The table below lists the formation energy and band gap of 7 crystals of space group Cc that contain antimony, all calculated with PBEsol in VASP 6.6.1.

```
crystal     formation energy (eV/atom)  band gap (eV)
In2AuSb3                        0.0473           0.00
BiSbS3                         -0.2561           0.46
BiSbTe3                        -0.0545           0.00
Mg2In4SbAs                     -0.0986           0.00
Al3Sb2As                       -0.2044           1.11
BiSbSe3                        -0.2316           0.22
ScSbSe3                        -0.8432           0.39
```

The formation energy runs from -0.8432 eV/atom for ScSbSe3 up to 0.0473 eV/atom for In2AuSb3. Crystals with a higher formation energy mostly have a smaller band gap, though not in every case.

Compare Al3Sb2As and ScSbSe3: Al3Sb2As has a formation energy of -0.2044 eV/atom and ScSbSe3 one of -0.8432 eV/atom, so Al3Sb2As has the higher formation energy. Its band gap is larger, though: 1.11 eV for Al3Sb2As, 0.39 eV for ScSbSe3. The series BiSbS3 -0.2561 eV/atom, BiSbSe3 -0.2316 eV/atom, BiSbTe3 -0.0545 eV/atom swaps one element for the next one down the group, and the formation energy climbs every time.